**Sheets that contain selenium and their density of states near the Fermi level, energy above the bulk and work function**

This table covers 19 sheets that contain selenium. For each crystal it gives the density of states near the Fermi level, energy above the bulk and work function. The values come from calculations with rev-vdW-DF2 in VASP.

| crystal | form | DOS within 0.2 eV of the Fermi level (states/eV per atom) | energy above the bulk (J/m²) | work function (eV) |
|---|---|---|---|---|
| TiSn2Se6 | 2 layers | 0.27 | 0.32 | 5.91 |
| MnPSe3 | 2 layers | 0.41 | 0.30 | 5.00 |
| CrAsSe4 | single layer | 0.48 | 0.42 | 5.72 |
| NbW3Se4S4 | 2 layers | 0.39 | 0.41 | 5.79 |
| NbWSe4 | 2 layers | 0.56 | 0.42 | 5.62 |
| CuSe | 2 layers | 0.75 | 0.56 | 5.74 |
| Ta2PdSe6 | 2 layers | 0.15 | 0.37 | 5.29 |
| Ga2TeSe2 | single layer | 0.28 | 0.32 | 5.43 |
| Hf3Te2Se3S | single layer | 0.19 | 0.32 | 5.01 |
| ReMoSe4 | single layer | 0.43 | 0.39 | 4.60 |
| TiSe2 | 5 layers | 0.32 | 0.42 | 5.54 |
| GeSe2 | 4 layers | 0.30 | 0.33 | 5.77 |
| Zr2TiSe6 | 2 layers | 0.16 | 0.36 | 5.56 |
| AlCuSe2 | 2 layers | 0.20 | 0.34 | 4.67 |
| HfNbTe2Se2 | single layer | 0.56 | 0.39 | 4.89 |
| FeBi2Se4 | 2 layers | 0.54 | 0.31 | 5.10 |
| TaCrSe4 | 2 layers | 0.38 | 0.36 | 5.31 |
| Bi3Se4 | 2 layers | 0.37 | 0.31 | 4.84 |
| MnFeSe2 | 2 layers | 0.88 | 0.42 | 4.58 |

The work function ranges from 4.58 eV for MnFeSe2 to 5.91 eV for TiSn2Se6. The energy above the bulk does not tell us much about the work function here. Group the crystals by whether they contain titanium. There are 3 that do, with a mean work function of 5.67 eV. The others have a mean work function of 5.21 eV.